**Density and lattice parameter a for a set of crystals with the Heusler structure**

I ran LDA calculations in Quantum ESPRESSO for 8 crystals with the Heusler structure, and the table below gives the density and lattice parameter a that came out of them.

```
crystal  density (g/cm³)   a (Å)
Y2ZnHg               8.2  7.1172
Sc2ZnCd              5.9  6.7004
ScAlAu2             11.6  6.4437
TiInCu2              8.5  6.0900
LiGa2Pt             10.4  6.0215
VAlFe2               7.2  5.5856
MnFe2Ge              9.2  5.5592
LiCo2Ge              8.1  5.4572
```

No crystal in the table has a density above that of ScAlAu2, which is 11.6 g/cm³, or below that of Sc2ZnCd, which is 5.9 g/cm³. The lattice parameter a and the density do not seem to be connected in any obvious way here.